Here we report the maximum shift of a host atom, gap between filled and empty levels and outward shift of the neighbours for 6 point defects in crystals that contain cadmium, all calculated with LDA using CP2K 2026.2.

| crystal | crystal structure | defect | max. shift of a host atom (Å) | gap between filled and empty levels (eV) | mean outward shift of neighbours (Å) |
|---|---|---|---|---|---|
| ZnCd3S4 | Cm | S-on-Cd antisite (site 2 of 3), cell of 32 atoms | 1.6 | 0.89 | 0.18 |
| CaCdO2 | P4/mmm | O vacancy (next to 4 Ca and 2 Cd), cell of 31 atoms | 0.1 | 0.55 | 0.02 |
| Cd2TeSe | C222 | Te-on-Se antisite (site 2 of 2), cell of 24 atoms | 0.1 | 0.49 | 0.13 |
| Cd5Te4Se | R3m | Te vacancy (site 3 of 4), cell of 29 atoms | 0.9 | 0.44 | -0.45 |
| ZnCd5Te3Se3 | Cm | Se-on-Te antisite (next to 3 Cd and 1 Zn), cell of 36 atoms | 0.2 | 0.29 | -0.13 |
| KCdSb | P4/nmm | K vacancy, cell of 47 atoms | 0.1 | 0.00 | -0.02 |

The gap between filled and empty levels and the outward shift of the neighbours tend to rise together: a larger gap between filled and empty levels usually comes with a larger outward shift of the neighbours. The Te vacancy in Cd5Te4Se and the K vacancy in KCdSb run against this tendency: the Te vacancy in Cd5Te4Se has the larger gap between filled and empty levels (0.44 eV against 0.00 eV), yet its outward shift of the neighbours is smaller (-0.45 Å against -0.02 Å). The gap between filled and empty levels ranges from 0.00 eV for the K vacancy in KCdSb to 0.89 eV for the S-on-Cd antisite in ZnCd3S4.